Calculated maximum gap near the Fermi level, distance to the site's neighbours and change in volume per atom of point defects in crystals that contain silicon

The following table reports calculated maximum gap near the Fermi level, distance to the site's neighbours and change in volume per atom for 9 point defects in crystals that contain silicon, obtained with PBE in GPAW 26.7.0.

| crystal | crystal structure | defect | max. gap near the Fermi level (eV) | mean distance to neighbours (Å) | change in volume (%) |
|---|---|---|---|---|---|
| Si3N4 | P6_3/m | 12.5% C | 2.49 | 1.85 | 2.6 |
| SiC | I-4m2 | 6.25% B, +0.5% biaxial strain in the (001) plane | 1.05 | 1.95 | 0.8 |
| Si3Ge3N8 | Imm2 | O-doped, cell of 28 atoms | 2.12 | 2.04 | 1.2 |
| Si7Ge | P-43m | B-doped, cell of 64 atoms | 0.44 | 2.08 | −1.7 |
| SiGe2 | Pm | B-doped, cell of 24 atoms | 0.31 | 2.13 | −3.7 |
| SiGe | zinc blende | P-doped, cell of 32 atoms | 0.54 | 2.37 | −1.0 |
| Si4Ge | R-3m | P-doped, cell of 30 atoms | 0.34 | 2.37 | −0.7 |
| Si3Ge2 | C2/m | P-doped, cell of 30 atoms | 0.55 | 2.39 | −0.7 |
| Si5Ge3 | Cm | 16.7% Al | 0.33 | 2.46 | 0.8 |

With a change in volume per atom of 2.6 %, Si3N4 with 12.5% C stands at the upper end of the range, while B-doped SiGe2, at −3.7 %, marks the lower end. The change in volume per atom and the maximum gap near the Fermi level are positively correlated: where the change in volume per atom is larger, the maximum gap near the Fermi level is usually larger too. This trend is not without exceptions. Si5Ge3 with 16.7% Al has a larger change in volume per atom than P-doped SiGe (0.8 % against −1.0 %), yet its maximum gap near the Fermi level is smaller (0.33 eV against 0.54 eV).